# Density and mean nearest-neighbour distance across a set of crystals of three elements

For 10 crystals of three elements, the table gives density and mean nearest-neighbour distance as calculated with rigid-ion Morse in LAMMPS. The column of mean atomic mass follows from the formula alone.

```
crystal	mean atomic mass (u)	density (g/cm³)	mean nearest-neighbour distance (Å)
LiAlO2 (P6_3/mmc)	16.5	2.8	1.8787
Mg7ZnO8 (Cmmm)	22.7	4.0	2.1081
Mg3NiO4 (Pm-3m)	24.5	4.3	2.1136
Mg2ZnO3 (P3m1)	27.0	3.8	1.9742
Ca5ZnO6 (P2/m)	30.1	3.9	2.3111
MgZn2O3 (Immm)	33.8	6.1	2.0840
TiSnO4 (Pmn2_1)	38.4	5.7	1.9779
Ge3SnO8 (Immm)	38.7	6.4	1.9048
Ti2Sn3O10 (Cmm2)	40.8	6.0	1.9870
GeSn3O8 (C2/m)	46.4	6.8	1.9574
```

Here, knowing the mean atomic mass of a crystal says little about its mean nearest-neighbour distance. With 2.3111 Å, Ca5ZnO6 has the largest mean nearest-neighbour distance in the table, while LiAlO2 has the smallest, 1.8787 Å.